### Mean nearest-neighbour distance and density for a set of crystals of space group P6_3mc

The table lists the mean nearest-neighbour distance and density of 17 crystals of space group P6_3mc, calculated with MACE-MPA-0 in MACE. No calculation is needed for the mean atomic mass, which follows from the composition given by the formula.

| crystal | mean nearest-neighbour distance (Å) | mean atomic mass (u) | density (g/cm³) |
|---|---|---|---|
| WC | 2.06 | 97.93 | 13.5 |
| YAuSn | 2.89 | 134.86 | 9.3 |
| La7Ir3 | 2.95 | 154.90 | 8.5 |
| WSiC2 | 1.92 | 58.99 | 8.5 |
| ZrTaAlC | 2.38 | 77.79 | 8.2 |
| MoSn | 2.65 | 107.33 | 8.1 |
| Ti2TaSiC2 | 2.23 | 54.80 | 7.5 |
| La7Ni3 | 2.89 | 114.84 | 6.7 |
| GeC | 2.00 | 42.32 | 5.7 |
| AlGa2As3 | 2.48 | 65.20 | 4.6 |
| Zn2SeS | 2.40 | 60.45 | 4.6 |
| SiSn | 2.61 | 73.40 | 4.5 |
| CaGe2 | 2.71 | 61.78 | 4.3 |
| VSiC2 | 1.91 | 25.76 | 3.9 |
| AlGa2P3 | 2.39 | 43.23 | 3.4 |
| HfGeO4 | 1.78 | 52.52 | 3.4 |
| ScAl2N3 | 1.94 | 23.49 | 3.3 |

A higher mean atomic mass is, for most entries, accompanied by a larger mean nearest-neighbour distance. Compared with Zn2SeS, WC combines a higher mean atomic mass (97.93 u versus 60.45 u) with a smaller mean nearest-neighbour distance (2.06 Å versus 2.40 Å), contrary to the tendency stated above. WSiC2 and AlGa2P3 form another such case. With 58.99 u, WSiC2 has a higher mean atomic mass than AlGa2P3 with 43.23 u, but its mean nearest-neighbour distance is smaller, at 1.92 Å against 2.39 Å. No crystal in the table exceeds the mean nearest-neighbour distance of La7Ir3 (2.95 Å), and none falls below that of HfGeO4 (1.78 Å).